Below are distance to the site's neighbours and change in volume per atom of 16 point defects in crystals that contain ruthenium. All values come from PET-OMat-S calculations in UPET 0.3.1.

```
crystal     crystal structure                                                                defect  mean distance to neighbours (Å)  change in volume (%)
K2RuMoO6               P4/mmm                                            In-doped, cell of 40 atoms                             2.15                   5.4
RuWP2                  Pmn2_1                                                                25% Zr                             2.62                   4.2
RuGe                    P2_13                                            In-doped, cell of 32 atoms                             2.88                   2.0
AlRu                CsCl type                                                              6.25% As                             2.73                   0.9
NbRu2Mo                P4/mmm                                            Zr-doped, cell of 32 atoms                             2.93                   0.7
ScRu                CsCl type                                                              12.5% Zr                             2.77                   0.5
Ti2RuRe               Heusler                                             V-doped, cell of 32 atoms                             2.73                   0.3
Ru7B3                  P6_3mc                                                               8.33% C                             2.12                  −0.1
RuSi                    P2_13                                            Cu-doped, cell of 64 atoms                             2.69                  −0.3
Ru4Si3Ge                   R3                                            Mn-doped, cell of 32 atoms                             2.71                  −0.4
NbRu3                  P4/mmm   Ni-doped, −1.6% biaxial strain in the (001) plane, cell of 32 atoms                             2.71                  −0.4
LiRuN                  P6_3mc  Os-doped, +1.6% biaxial strain in the (0001) plane, cell of 24 atoms                             1.90                  −0.4
NiPd2RuGe2              P-4m2                                            Fe-doped, cell of 24 atoms                             2.90                  −0.4
YRu3B2                 P6/mmm                                            Hf-doped, cell of 36 atoms                             3.13                  −0.5
TiRuTe           half-Heusler                                            As-doped, cell of 24 atoms                             2.61                  −1.4
NiRu2                   P-3m1                                                                25% Co                             2.58                  −3.5
```

Across these crystals, the change in volume per atom gives no clear indication of the distance to the site's neighbours. The distance to the site's neighbours ranges from 1.90 Å for Os-doped LiRuN to 3.13 Å for Hf-doped YRu3B2.